### Table of density and mean nearest-neighbour distance for crystals that contain tungsten

Listed here are 10 crystals that contain tungsten with their density and mean nearest-neighbour distance. The values come from calculations with PET-MAD-S 1.6+D3(BJ), run in UPET 0.3.1.

| crystal | structure | density (g/cm³) | mean nearest-neighbour distance (Å) |
|---|---|---|---|
| MgCdW2O8 | P2 | 7.5 | 1.88 |
| InAgW2O8 | P2/c | 8.0 | 1.89 |
| W2MoS6 | Cm | 6.8 | 2.40 |
| WMo3Se2S6 | Pmm2 | 6.1 | 2.42 |
| W4Se3S5 | Cm | 8.3 | 2.44 |
| WSeS | Cm | 8.4 | 2.45 |
| W2TeS3 | P-6m2 | 8.4 | 2.49 |
| W2Mo2TeSe7 | P3m1 | 8.1 | 2.54 |
| WMoTe2SeS | P3m1 | 8.1 | 2.56 |
| WTeS | P-6m2 | 9.0 | 2.57 |

The mean nearest-neighbour distance and the density mostly rise together in this table. Compared with WSeS, WMoTe2SeS has a larger mean nearest-neighbour distance, 2.56 Å against 2.45 Å. Even so, its density of 8.1 g/cm³ is lower than that of WSeS, 8.4 g/cm³.

The 4 crystals that contain molybdenum have a mean density of 7.3 g/cm³. The others average 8.3 g/cm³. Between WMo3Se2S6, at 6.1 g/cm³, and WTeS, at 9.0 g/cm³, lie all other densities of the table. Close in mean nearest-neighbour distance at 2.42 Å and 2.44 Å, WMo3Se2S6 and W4Se3S5 stand well apart in density, at 6.1 g/cm³ and 8.3 g/cm³.